## Crystals of three elements: calculated volume per atom and density

For 11 crystals of three elements, the volume per atom and density were calculated with PBEsol using VASP 6.6.1, and the results are collected in the table below. The mean atomic mass column is taken from the formula rather than from the calculations.

\begin{tabular}{lrrr}
\hline
crystal & mean atomic mass (u) & volume per atom (Å³) & density (g/cm³) \\
\hline
CsCaH3 (cubic perovskite) & 35 & 18.8 & 3.1 \\
GeCN2 (R-3m) & 28 & 12.9 & 3.6 \\
K2AuH3 (Pm) & 46 & 17.3 & 4.5 \\
Al3InN4 (P1) & 31 & 11.6 & 4.5 \\
GaCdH5 (P4/mmm) & 27 & 8.1 & 5.5 \\
La2ScAs3 (R-3m) & 91 & 25.4 & 6.0 \\
BaTiO3 (Cm) & 47 & 12.8 & 6.0 \\
BiTeI (P3m1) & 154 & 37.3 & 6.9 \\
GaTl2As3 (I-4m2) & 117 & 27.5 & 7.1 \\
MgTl2Se2 (I4/mmm) & 118 & 27.3 & 7.2 \\
ZrNbN2 (R-3m) & 53 & 11.1 & 7.9 \\
\hline
\end{tabular}

At 37.3 Å³, the volume per atom of BiTeI is the largest in the set. At the other end, GaCdH5 has a volume per atom of 8.1 Å³. Crystals with a higher mean atomic mass generally have a larger volume per atom as well, although the trend is not without exceptions. ZrNbN2 and CsCaH3 go against this tendency. ZrNbN2 has the higher mean atomic mass (53 u against 35 u), yet its volume per atom is smaller (11.1 Å³ against 18.8 Å³). Averaged over the 3 crystals that contain nitrogen, the volume per atom is 11.9 Å³. The remaining crystals average 21.8 Å³.